Using UPET with PET-MAD-S 1.6, the elastic constant C33, Young's modulus and volume per atom were calculated for 10 crystals of space group P31m. The table below shows what came out.

```
crystal       C33 (GPa)  Young's modulus (GPa)  volume per atom (Å³)
ScIn5N6             202                 140.21                15.423
AlMoC               363                 261.08                11.956
Ga6SbAs5            140                  96.76                23.768
Al2Ga3InN6          355                 268.21                11.633
Al2Ga3InP3N3        245                 160.28                15.848
ScAl2In3N6          277                 187.29                13.514
In5BN6              288                 187.46                13.392
HfMoC               382                 286.60                14.075
Mg3TeS2              75                  47.15                25.933
Sc5AlN6             277                 185.43                12.789
```

The volume per atom spans a range from 11.633 Å³ for Al2Ga3InN6 up to 25.933 Å³ for Mg3TeS2. These are the smallest and largest values in the table. Comparing any two crystals in the table, the one with the larger volume per atom will usually have the lower elastic constant C33. This is a general pattern rather than a rule without exceptions. One exception is given by HfMoC and Sc5AlN6, with values of volume per atom of 14.075 Å³ and 12.789 Å³ and values of elastic constant C33 of 382 GPa and 277 GPa. Here the crystal with the larger volume per atom, HfMoC, has the higher elastic constant C33. On average, the volume per atom is 13.148 Å³ for the 5 crystals that contain aluminium and 18.518 Å³ for all the others.